This memo covers 10 crystals that contain sulfur. For each, formation energy, mean nearest-neighbour distance and density were calculated with r2SCAN, using GPAW.

| crystal | formation energy (eV/atom) | mean nearest-neighbour distance (Å) | density (g/cm³) |
|---|---|---|---|
| GaTlS2 (I222) | -0.4417 | 2.57 | 5.8 |
| HgPb3Se2S2 (Cm) | -0.4576 | 2.74 | 6.6 |
| BeS (zinc blende) | -1.2402 | 2.11 | 2.3 |
| Ga2CuSbS2 (I-4m2) | -0.4475 | 2.39 | 4.9 |
| SnS (P4_2/mmc) | -0.1474 | 2.68 | 4.8 |
| KNbS3 (R3m) | -1.2102 | 2.49 | 3.2 |
| Ni3Pb2S2 (R-3m) | -0.3885 | 2.35 | 8.8 |
| ZnBeTeS (R3m) | -0.6142 | 2.34 | 4.6 |
| GeBi2Te2S2 (I-4m2) | -0.0632 | 2.88 | 6.5 |
| SiGeSn2Se4S4 (C2) | -0.4638 | 2.27 | 3.9 |

Crystals with a higher density mostly have a higher formation energy as well. Compare HgPb3Se2S2 and SnS. Density: 6.6 g/cm³ and 4.8 g/cm³. Formation energy: -0.4576 eV/atom and -0.1474 eV/atom. So HgPb3Se2S2 has the higher density but the lower formation energy. Ni3Pb2S2 and GeBi2Te2S2 are another exception. Ni3Pb2S2 has the higher density (8.8 g/cm³ against 6.5 g/cm³), but its formation energy is lower (-0.3885 eV/atom against -0.0632 eV/atom). The formation energy of GeBi2Te2S2 is the highest in the set (-0.0632 eV/atom). The formation energy of BeS is the lowest (-1.2402 eV/atom).